I calculated the minimum direct gaps of 6 crystals of space group C2/c with PBE in CP2K and list the results in the table below. For the crystal structures, I relied on a prior relaxation performed with PBEsol. The column of mean atomic masses reflects only the composition given by each formula, not the calculations.

\begin{tabular}{lrr}
\hline
crystal & minimum direct gap (eV) & mean atomic mass (u) \\
\hline
KNaTiO3 & 3.742 & 26.3 \\
SrC2S2N2 & 3.791 & 29.1 \\
Ca2TeO5 & 2.595 & 36.0 \\
HfMo2O8 & 2.906 & 45.3 \\
Sr2TeO5 & 2.564 & 47.9 \\
Ba2TeO5 & 2.444 & 60.3 \\
\hline
\end{tabular}

SrC2S2N2 shows the largest minimum direct gap in the table, 3.791 eV, while Ba2TeO5 shows the smallest, 2.444 eV. A higher mean atomic mass mostly goes along with a smaller minimum direct gap in this set. Compare SrC2S2N2 and KNaTiO3. The mean atomic mass of SrC2S2N2 is higher (29.1 u against 26.3 u), but its minimum direct gap is larger (3.791 eV against 3.742 eV), contrary to the tendency. The series Ca2TeO5 2.595 eV, Sr2TeO5 2.564 eV, Ba2TeO5 2.444 eV shows a steady decline in minimum direct gap from one member to the next.